Calculations with r2SCAN in VASP 6.6.1 gave the densities of states near the Fermi level of 11 crystals that contain silver, which are listed here. All structures were relaxed with PBEsol before these calculations. No calculation is involved in the mean atomic mass, which is determined by the formula.

\begin{tabular}{lrr}
\hline
crystal & mean atomic mass (u) & DOS within 0.2 eV of the Fermi level (states/eV per atom) \\
\hline
Ag2AuPd2 (Aea2) & 125.1 & 0.407 \\
CaHfAg2Sn4 (P4/mmm) & 113.6 & 0.379 \\
In3Ag3Bi2N2 (P4mm) & 111.4 & 0.362 \\
AgPtMo6 (Pm-3) & 109.8 & 0.739 \\
CdAg7 (Cmmm) & 108.4 & 0.258 \\
In2CuAg5 (Pmm2) & 104.1 & 0.307 \\
NiCuAg2Sn2 (Immm) & 95.9 & 0.424 \\
LiNiAgTe2 (C2/m) & 85.7 & 0.534 \\
AgWO3 (cubic perovskite) & 67.9 & 0.215 \\
Ti2Ag (I4/mmm) & 67.9 & 0.616 \\
AgSiB (P6\_3/mmc) & 48.9 & 0.141 \\
\hline
\end{tabular}

Of the crystals listed, AgPtMo6 has the highest density of states near the Fermi level (0.739 states/eV per atom) and AgSiB the lowest density of states near the Fermi level (0.141 states/eV per atom). The density of states near the Fermi level and the mean atomic mass show no clear relation in this table.